### A comparison of ionisation energy, electron affinity and surface energy across films with (100) faces

Listed below are the ionisation energy, electron affinity and surface energy of 6 films with (100) faces, each of them calculated at the PBEsol level with GPAW.

| crystal | crystal structure | film | ionisation energy (eV) | electron affinity (eV) | surface energy (J/m²) |
|---|---|---|---|---|---|
| SiO2(100) | rutile | 18.9 Å | 8.5 | 4.0 | 1.3 |
| NaNiO2(100) | C2/m | 5.0 Å | 6.4 | 6.2 | 0.8 |
| Mg4ZnO5(100) | C2/m | 8.6 Å | 4.4 | 4.3 | 3.1 |
| YScO3(100) | C2/m | 5.8 Å | 5.7 | 2.0 | 0.8 |
| Ga2AsCl(100) | Pmn2_1 | 8.0 Å | 5.3 | 4.1 | 0.2 |
| Zn5Te4Se(100) | I-4 | 14.2 Å | 5.3 | 4.1 | 0.6 |

Of all the crystals listed, Mg4ZnO5(100) shows the highest surface energy (3.1 J/m²), while the lowest surface energy belongs to Ga2AsCl(100) (0.2 J/m²). No clear relation between the ionisation energy and the surface energy emerges from these results.